The shear modulus and volume per atom below are computed values. We got them with PBE+D4 in VASP 6.6.1, for 10 crystals that contain aluminium. One column doesn't come from the calculations: the mean atomic mass. You get that from the formula.

| crystal | shear modulus (GPa) | mean atomic mass (u) | volume per atom (Å³) |
|---|---|---|---|
| Al5AuS8 (F-43m) | 35.8 | 42.0 | 18.12 |
| Al3InP4 (P-43m) | 42.3 | 40.0 | 21.41 |
| AlIn3P4 (P-43m) | 34.3 | 61.9 | 24.05 |
| AlAs (wurtzite) | 38.9 | 51.0 | 22.77 |
| AlInP2 (P-4m2) | 38.4 | 50.9 | 22.68 |
| AlSb (zinc blende) | 29.3 | 74.4 | 29.13 |
| AlP (zinc blende) | 47.4 | 29.0 | 20.24 |
| InAlSb2 (P-4m2) | 24.3 | 96.3 | 31.83 |
| Al2SeS (P-6m2) | 20.3 | 41.2 | 22.84 |
| GaAlSb2 (P-4m2) | 30.0 | 85.1 | 28.85 |

Now compare the shear modulus with the volume per atom. A higher shear modulus mostly comes with a smaller volume per atom. The trend isn't perfect. Compare Al3InP4 with Al5AuS8. Shear modulus: 42.3 GPa and 35.8 GPa. Volume per atom: 21.41 Å³ and 18.12 Å³. So Al3InP4 has the higher shear modulus, but its volume per atom is larger. Average the shear modulus over the 4 crystals that contain phosphorus. You get 40.6 GPa. Over the rest, 29.8 GPa.